**Results for vanadium-doped crystals, substitution energy and density of states near the Fermi level**

The table lists the substitution energy and density of states near the Fermi level of 8 vanadium-doped crystals. All values were calculated with r2SCAN in VASP.

```
crystal    crystal structure                     defect  substitution energy (eV)  DOS within 0.4 eV of the Fermi level (states/eV per atom)
ZrAl                 WC type  V-doped, cell of 36 atoms                     0.482                                                        0.9
TaNb2Ru2W               P4mm  V-doped, cell of 24 atoms                     0.310                                                        0.9
Ti4Nb3Al9             P4/mmm  V-doped, cell of 32 atoms                     0.666                                                        0.6
ZrTi3N4                Pm-3m  V-doped, cell of 32 atoms                     1.006                                                        0.4
Ti3AlC2             P6_3/mmc  V-doped, cell of 48 atoms                     0.425                                                        0.3
TiAl6Mo                 C2/m  V-doped, cell of 48 atoms                     0.119                                                        0.3
MgCr5Se8               F-43m  V-doped, cell of 28 atoms                    −0.404                                                        0.2
HfB2                  P6/mmm  V-doped, cell of 24 atoms                     1.626                                                        0.2
```

No clear tendency links the substitution energy to the density of states near the Fermi level in these data.

Neutral defects are considered. The energies are for atoms exchanged with the pure elements.